Computed substitution energy, change in volume per atom and distance to the site's neighbours across point defects in crystals that contain silicon

This table collects 10 point defects in crystals that contain silicon. Their substitution energy, change in volume per atom and distance to the site's neighbours were calculated with UPET 0.3.1 at the PET-OMat-S level.

```
crystal    crystal structure                      defect  substitution energy (eV)  change in volume (%)  mean distance to neighbours (Å)
Si2GeSn                 Pmm2  Sb-doped, cell of 24 atoms                       0.3                   2.7                            2.825
Si3GeO8                   C2  Ag-doped, cell of 24 atoms                      11.1                   2.0                            1.989
NiSi                    Pmmn  Ge-doped, cell of 32 atoms                       0.6                   0.9                            2.427
LaRhSi3                 I4mm  Ga-doped, cell of 25 atoms                       0.2                   0.8                            2.661
VCoSi           half-Heusler  Zn-doped, cell of 24 atoms                       2.4                   0.8                            2.413
LaMn2Si2              I4/mmm  As-doped, cell of 25 atoms                      -0.4                   0.3                            2.422
Si3Ge3Sn2               P3m1  As-doped, cell of 32 atoms                      -0.1                   0.2                            2.614
Si9Ge5                   R3m  As-doped, cell of 42 atoms                       0.2                   0.1                            2.476
Zr5Si3              P6_3/mcm  As-doped, cell of 32 atoms                      -0.6                   0.0                            2.960
Si2GeC                  P3m1   P-doped, cell of 36 atoms                      -0.9                  -0.5                            2.267
```

On the whole, substitution energy and change in volume per atom rise together here: a higher substitution energy usually comes with a larger change in volume per atom. An example that goes the other way: the substitution energy of Zn-doped VCoSi (2.4 eV) is higher than that of Sb-doped Si2GeSn (0.3 eV), and still Zn-doped VCoSi has a smaller change in volume per atom, 0.8 % compared with 2.7 %. As-doped Si9Ge5 and As-doped LaMn2Si2 form another exception. The substitution energy of As-doped Si9Ge5 is 0.2 eV and that of As-doped LaMn2Si2 is -0.4 eV, so As-doped Si9Ge5 has the higher substitution energy of the two. Its change in volume per atom, however, is smaller: 0.1 % for As-doped Si9Ge5 against 0.3 % for As-doped LaMn2Si2. We treat the defects as neutral and take the pure elements as the source and sink for added or removed atoms.